**Calculated density of states near the Fermi level and maximum atomic spin moment of films that contain nitrogen**

For 6 films that contain nitrogen, the table gives the density of states near the Fermi level and maximum atomic spin moment as we calculate them with r2SCAN, using the unnamed plane-wave code.

| crystal | crystal structure | film | DOS within 0.2 eV of the Fermi level (states/eV per atom) | max. spin moment of an atom (μB) |
|---|---|---|---|---|
| Mn4Fe4N(111) | – | 8 Å, Fe at the surface | 0.9 | 3.48 |
| Mn4Ni4N(111) | – | 8 Å, Ni at the surface | 0.6 | 3.44 |
| Ti2CrN3(001) | Immm | 8.8 Å | 0.3 | 2.18 |
| Zr2VN3(10-10) | – | 8 Å, V at the surface | 0.3 | 1.79 |
| Sr3MnN3(0001) | P6_3/m | 13.0 Å | 0.3 | 1.73 |
| Zr2MoN3(10-10) | – | 8 Å, Mo at the surface | 0.3 | 0.59 |

- Of all entries, Mn4Fe4N(111) shows the largest maximum atomic spin moment (3.48 μB) and Zr2MoN3(10-10) the smallest maximum atomic spin moment (0.59 μB).
- The density of states near the Fermi level tends to rise with the maximum atomic spin moment: where the maximum atomic spin moment is larger, the density of states near the Fermi level is mostly higher too.
- A close match in maximum atomic spin moment (3.48 μB for Mn4Fe4N(111), 3.44 μB for Mn4Ni4N(111)) does not carry over to the density of states near the Fermi level, which is 0.9 states/eV per atom for Mn4Fe4N(111) and 0.6 states/eV per atom for Mn4Ni4N(111).
- For the remaining crystals the mean maximum atomic spin moment is 1.52 μB, while for the 3 that contain manganese it is 2.88 μB.